**Volume per atom, density and formation energy of crystals of two elements**

Calculations with SevenNet-l3i5 in SevenNet gave the volume per atom, density and formation energy of the 16 crystals of two elements listed here. The mean atomic mass required no calculation. It was determined from the formula of each crystal.

| crystal | volume per atom (Å³) | mean atomic mass (u) | density (g/cm³) | formation energy (eV/atom) |
|---|---|---|---|---|
| AuPd (I4/mmm) | 16.73 | 151.69 | 15.1 | -0.09 |
| PtGe (P2_13) | 16.48 | 133.86 | 13.5 | -0.35 |
| W2Mo5 (C2/m) | 16.01 | 121.06 | 12.6 | -0.03 |
| RhRu3 (Pmmn) | 13.95 | 101.53 | 12.1 | 0.00 |
| Ag3W (I4/mmm) | 17.45 | 126.86 | 12.1 | 0.84 |
| AgPb3 (Fm-3m) | 28.42 | 182.37 | 10.7 | 0.08 |
| Cu3Ag2 (R-3m) | 14.45 | 81.28 | 9.3 | 0.09 |
| NdO (rock salt) | 16.11 | 80.12 | 8.3 | -2.73 |
| Ga3Co (P4_2/mnm) | 16.00 | 67.03 | 7.0 | -0.28 |
| CoSi (CsCl type) | 10.78 | 43.51 | 6.7 | -0.44 |
| NbP (I4_1md) | 16.12 | 61.94 | 6.4 | -1.01 |
| ZrH2 (fluorite) | 9.34 | 31.08 | 5.5 | -0.53 |
| Al5Ni4 (I4/mmm) | 12.60 | 41.08 | 5.4 | -0.41 |
| LaSi (Cmcm) | 25.68 | 83.50 | 5.4 | -0.75 |
| AgP2 (P2_1/c) | 19.29 | 56.61 | 4.9 | -0.04 |
| Al3Ni (R-3m) | 14.39 | 34.91 | 4.0 | -0.24 |

The calculated volume per atom was largest for AgPb3 (28.42 Å³) and smallest for ZrH2 (9.34 Å³). As a tendency, the volume per atom was larger for crystals with a higher mean atomic mass. W2Mo5 was an exception when compared with AgP2. Its mean atomic mass was higher, 121.06 u against 56.61 u, and yet its volume per atom was smaller, 16.01 Å³ against 19.29 Å³.